Computed values of minimum direct gap and formation energy for crystals of space group R3m

The following table gives 17 crystals of space group R3m together with their minimum direct gap and formation energy, as obtained from PBE+D3(BJ) calculations run in Quantum ESPRESSO 7.5. The mean atomic mass was not obtained from the calculations but simply worked out from each formula.

<table>
<tr><th>crystal</th><th>mean atomic mass (u)</th><th>minimum direct gap (eV)</th><th>formation energy (eV/atom)</th></tr>
<tr><td>Al2O3</td><td>20.39</td><td>4.1</td><td>-2.9598</td></tr>
<tr><td>RbNaCl2O8</td><td>25.61</td><td>4.5</td><td>-0.6016</td></tr>
<tr><td>LiAsNF</td><td>28.72</td><td>2.4</td><td>-1.1315</td></tr>
<tr><td>AlGaO3</td><td>28.94</td><td>2.0</td><td>-2.3137</td></tr>
<tr><td>LiGaNCl</td><td>31.53</td><td>2.4</td><td>-0.9211</td></tr>
<tr><td>LiInNF</td><td>38.69</td><td>0.9</td><td>-1.1476</td></tr>
<tr><td>LiInNCl</td><td>42.80</td><td>1.1</td><td>-0.7337</td></tr>
<tr><td>LiBiNF</td><td>62.23</td><td>1.7</td><td>-1.0168</td></tr>
<tr><td>Ga4TeSeS2</td><td>68.70</td><td>0.4</td><td>-0.5344</td></tr>
<tr><td>Ga2In2Se3S</td><td>79.76</td><td>0.4</td><td>-0.5160</td></tr>
<tr><td>GaBiCS</td><td>80.69</td><td>1.6</td><td>0.1654</td></tr>
<tr><td>InSb3Se6</td><td>95.39</td><td>0.2</td><td>-0.3281</td></tr>
<tr><td>CuBiAsCl</td><td>95.72</td><td>0.7</td><td>-0.1707</td></tr>
<tr><td>InTe</td><td>121.21</td><td>0.2</td><td>-0.2631</td></tr>
<tr><td>CdI2</td><td>122.07</td><td>2.4</td><td>-0.8794</td></tr>
<tr><td>Cd2PbI6</td><td>132.60</td><td>2.2</td><td>-0.8812</td></tr>
<tr><td>HgPbSe2</td><td>141.43</td><td>0.7</td><td>-0.1492</td></tr>
</table>

The formation energy follows the mean atomic mass fairly well here. In most pairs of crystals, the one with the higher mean atomic mass also has the higher formation energy. LiBiNF and RbNaCl2O8 are an example that does not fit. Although the mean atomic mass of LiBiNF is higher (62.23 u, versus 25.61 u for RbNaCl2O8), its formation energy is lower (-1.0168 eV/atom, versus -0.6016 eV/atom). We see a further exception when Cd2PbI6 is compared with Ga2In2Se3S. Here Cd2PbI6 has the higher mean atomic mass, 132.60 u against 79.76 u for Ga2In2Se3S. Its formation energy, however, is lower: -0.8812 eV/atom for Cd2PbI6 and -0.5160 eV/atom for Ga2In2Se3S. The formation energy ranges from -2.9598 eV/atom for Al2O3 up to 0.1654 eV/atom for GaBiCS. Taking the mean formation energy of the 3 crystals that contain oxygen gives -1.9584 eV/atom, and the same mean for all the others gives -0.6077 eV/atom.